For 16 crystals of space group P4/mmm that contain sulfur, the table gives the volume per atom and density calculated with PBE in the unnamed code. No calculation is involved in the mean atomic mass, which is taken from the formula.

| crystal | mean atomic mass (u) | volume per atom (Å³) | density (g/cm³) |
|---|---|---|---|
| CsPtS | 120.02 | 27.05 | 7.4 |
| TlS2 | 89.50 | 24.09 | 6.2 |
| Zr2SF | 58.38 | 15.76 | 6.2 |
| ZrTaS3 | 73.67 | 21.01 | 5.8 |
| Zn3S | 57.05 | 16.44 | 5.8 |
| Tl2S3 | 100.99 | 29.19 | 5.7 |
| RbTaS2 | 82.63 | 26.06 | 5.3 |
| Hg2S | 144.41 | 50.67 | 4.7 |
| Ba2SeS | 96.42 | 34.97 | 4.6 |
| Sb3S2 | 85.88 | 31.74 | 4.5 |
| La2S | 103.29 | 40.10 | 4.3 |
| MoPbS4 | 71.90 | 30.09 | 4.0 |
| CdS4 | 48.13 | 23.37 | 3.4 |
| Mg5CdS6 | 35.52 | 18.44 | 3.2 |
| MgCdS4 | 44.16 | 23.16 | 3.2 |
| ScB3S | 21.89 | 12.05 | 3.0 |

Volume per atom ranges from 12.05 Å³ for ScB3S to 50.67 Å³ for Hg2S. Where the mean atomic mass is higher, the volume per atom tends to be larger too. Compared with MoPbS4, TlS2 has the higher mean atomic mass (89.50 u against 71.90 u), yet its volume per atom, at 24.09 Å³ against 30.09 Å³, is smaller.